The numbers below are calculated, not measured: maximum atomic spin moment and band gap for 6 crystals that contain lead, obtained with PW91 in SIESTA 5.4.2. Before these calculations, the structures had been relaxed with a different method, PBE. Unlike the other columns, the mean atomic mass is simply worked out from the formula.

<table>
<tr><th>crystal</th><th>structure</th><th>mean atomic mass (u)</th><th>max. spin moment of an atom (μB)</th><th>band gap (eV)</th></tr>
<tr><td>TiTaPb2O6</td><td>P4/mmm</td><td>73.92</td><td>0.24</td><td>0.000</td></tr>
<tr><td>NbRuPb2O6</td><td>P4/mmm</td><td>70.44</td><td>0.82</td><td>0.000</td></tr>
<tr><td>HfFe2PbO6</td><td>R3</td><td>59.34</td><td>3.78</td><td>1.008</td></tr>
<tr><td>HfTi2PbO6</td><td>R32</td><td>57.74</td><td>0.70</td><td>0.000</td></tr>
<tr><td>ZrFe2PbO6</td><td>R3</td><td>50.61</td><td>3.77</td><td>1.002</td></tr>
<tr><td>TiFe2PbO6</td><td>R3</td><td>46.28</td><td>3.75</td><td>0.867</td></tr>
</table>

On the whole, maximum atomic spin moment and band gap rise together here. Where the maximum atomic spin moment is larger, the band gap is usually larger as well. Averaged over the 3 crystals that contain iron, the band gap comes to 0.959 eV, compared with 0.000 eV for the remaining ones.